**Elemental crystals and their elastic constant C44, product of resistivity and mean free path, density of states near the Fermi level and Poisson's ratio**

Here we look at 8 elemental crystals. For each one, r2SCAN calculations in VASP 6.6.1 gave the elastic constant C44, product of resistivity and mean free path, density of states near the Fermi level and Poisson's ratio shown in the table.

```
crystal,C44 (GPa),resistivity × mean free path (×10⁻¹⁶ Ω m²),DOS within 0.2 eV of the Fermi level (states/eV per atom),Poisson's ratio
Tc (fcc),179,3.55,1.03,0.31
Fe (hcp),181,4.13,1.18,0.24
Os (hcp),270,5.57,0.56,0.24
Pb (fcc),18,8.19,0.49,0.38
Sn (I4_1/amd),26,8.67,0.44,0.31
Li (fcc),11,9.59,0.46,0.32
Tl (bcc),9,9.63,0.46,0.41
La (P6_3/mmc),12,11.78,1.49,0.25
```

- Compare the elastic constant C44 and Poisson's ratio columns: a higher elastic constant C44 tends to go with a lower Poisson's ratio.
- Not every pair follows this. For Tc and La the elastic constant C44 is 179 GPa and 12 GPa, and the Poisson's ratio is 0.31 and 0.25, so Tc has the higher elastic constant C44 but the higher Poisson's ratio.
- For Tc the elastic constant C44 is 179 GPa and the Poisson's ratio 0.31. For Fe these are 181 GPa and 0.24: nearly the same elastic constant C44, clearly different Poisson's ratio.